**Crystals that contain germanium, computed band gap, formation energy and mean nearest-neighbour distance**

Below are the band gap, formation energy and mean nearest-neighbour distance of 14 crystals that contain germanium, each obtained from an SCAN+rVV10 calculation in VASP.

```
crystal                band gap (eV)  formation energy (eV/atom)  mean nearest-neighbour distance (Å)
GeF3 (Fm-3m)                    4.09                       -2.41                               1.8567
Mg2GeSnO6 (C2/m)                3.09                       -2.29                               1.9766
Mg2TiGeO6 (C2/m)                2.67                       -2.80                               1.9404
Mg2GeSnP4 (I-4)                 1.83                       -0.37                               2.4023
Mg2GeSnAs2P2 (C2)               1.45                       -0.35                               2.4350
TaIrGe (half-Heusler)           1.09                       -0.83                               2.5648
AlGeP (P3m1)                    0.91                       -0.43                               2.3713
GaInGe2Te6 (P312)               0.35                       -0.14                               2.6147
Ge2SeS (R-3m)                   0.00                       -0.22                               2.7252
Si3Ge3PbC (P3m1)                0.00                        0.33                               2.2473
ZrSi3Ge3C (P3m1)                0.00                       -0.03                               2.2255
GeSe (CsCl type)                0.00                        0.23                               2.9725
CoGe2 (fluorite)                0.00                       -0.17                               2.4064
Si3Ge3SnC (P3m1)                0.00                        0.23                               2.2353
```

Where the formation energy is higher, the band gap is usually smaller. One case against the trend: for Mg2GeSnP4 the formation energy is -0.37 eV/atom and the band gap is 1.83 eV, for TaIrGe the formation energy is -0.83 eV/atom and the band gap is 1.09 eV. The higher formation energy here comes with the larger band gap.